### Results for crystals that contain cobalt: Fermi velocity and maximum atomic spin moment

Calculated values of Fermi velocity and maximum atomic spin moment are given below for 6 crystals that contain cobalt. All were obtained with PBEsol in PySCF 2.15.1. The geometries were taken from an earlier relaxation with PBE.

<table>
<tr><th>crystal</th><th>structure</th><th>mean Fermi velocity (×10⁵ m/s)</th><th>max. spin moment of an atom (μB)</th></tr>
<tr><td>TiCo</td><td>CsCl type</td><td>3.11</td><td>0.000</td></tr>
<tr><td>CoRh</td><td>WC type</td><td>3.65</td><td>1.893</td></tr>
<tr><td>FeCoB2</td><td>Amm2</td><td>2.07</td><td>1.113</td></tr>
<tr><td>CoRh</td><td>CsCl type</td><td>3.12</td><td>2.085</td></tr>
<tr><td>Al2CoPt</td><td>Heusler</td><td>6.90</td><td>1.041</td></tr>
<tr><td>Al2CoNi</td><td>Heusler</td><td>4.21</td><td>0.632</td></tr>
</table>

At the ends of the range of the Fermi velocity stand Al2CoPt (6.90 ×10⁵ m/s) and FeCoB2 (2.07 ×10⁵ m/s). No consistent tendency linking the Fermi velocity to the maximum atomic spin moment is observed in the table. Although the Fermi velocity is almost equal for TiCo and CoRh (CsCl type) (3.11 ×10⁵ m/s against 3.12 ×10⁵ m/s), the maximum atomic spin moment differs clearly, at 0.000 μB and 2.085 μB.